Calculations with PET-OMAD-S in UPET gave the density, heat capacity at 300 K and entropy at 298 K listed here. The table holds 11 crystals that contain boron.

\begin{tabular}{lrrr}
\hline
crystal & density (g/cm³) & isobaric heat capacity at 300 K (J/(K·mol of atoms)) & entropy at 298 K (J/(K·mol of atoms)) \\
\hline
CoW2B2 (Immm) & 14.757 & 19.7 & 20 \\
TaMo2B6 (R-3m) & 9.210 & 17.3 & 17 \\
ScRh3B (Pm-3m) & 8.991 & 21.7 & 28 \\
Lu2ZrB6 (R-3m) & 8.942 & 18.8 & 17 \\
CoB (Pnma) & 7.710 & 17.8 & 15 \\
GaB2SbAs2 (I-4m2) & 5.633 & 20.4 & 24 \\
ScZr2B6 (R-3m) & 5.400 & 16.5 & 12 \\
Y2MgB6 (R-3m) & 4.415 & 17.6 & 14 \\
Sc2TiB6 (R-3m) & 4.018 & 15.8 & 11 \\
BN (zinc blende) & 3.520 & 8.5 & 4 \\
AlB2P3 (Imm2) & 2.781 & 17.3 & 14 \\
\hline
\end{tabular}

As a rule, a higher entropy at 298 K comes with a higher density. The rule is not strict. Compare GaB2SbAs2 with TaMo2B6. GaB2SbAs2 has the higher entropy at 298 K: 24 J/(K·mol of atoms) against 17 J/(K·mol of atoms). Its density is lower, though: 5.633 g/cm³ against 9.210 g/cm³. CoW2B2 has the highest density, at 14.757 g/cm³. AlB2P3 has the lowest, at 2.781 g/cm³.